Listed here are 12 crystals of three elements and their formation energy and maximum atomic spin moment, each value calculated by VASP with PBE+U.

```
crystal,structure,formation energy (eV/atom),max. spin moment of an atom (μB)
GdAl8Fe4,I4/mmm,-0.418,6.96
GdCoSn,Pnma,-0.440,6.95
GdAl10Ru2,Cmcm,-0.504,6.92
FeCu5F8,R-3m,-1.562,4.35
Rb2Mn4O9,P4_2/m,-1.636,3.02
FeCu4F7,F-43m,-1.660,4.30
Ga2FeO4,Imma,-2.053,3.73
CrCuF4,I4_1md,-2.389,3.21
Ba3Mn2O5,Immm,-2.457,4.33
Fe2Si2O7,C2/c,-2.513,4.31
K3Co2F7,Fmmm,-2.732,2.76
Rb3VF7,P4/mbm,-3.124,0.98
```

The formation energy of GdAl8Fe4, -0.418 eV/atom, is the highest in the table. That of Rb3VF7, -3.124 eV/atom, is the lowest. A higher formation energy generally goes with a larger maximum atomic spin moment here, though not in every case. One exception: the formation energy of Rb2Mn4O9 is higher than that of Ba3Mn2O5, -1.636 eV/atom against -2.457 eV/atom, yet its maximum atomic spin moment, 3.02 μB, is smaller than 4.33 μB. Ga2FeO4 and Fe2Si2O7 give another counterexample. The formation energy of Ga2FeO4, -2.053 eV/atom, is higher than the -2.513 eV/atom of Fe2Si2O7, while the maximum atomic spin moment of Ga2FeO4, 3.73 μB, is smaller than the 4.31 μB of Fe2Si2O7. Mean formation energy: -0.454 eV/atom for the 3 crystals that contain gadolinium, -2.236 eV/atom for the others.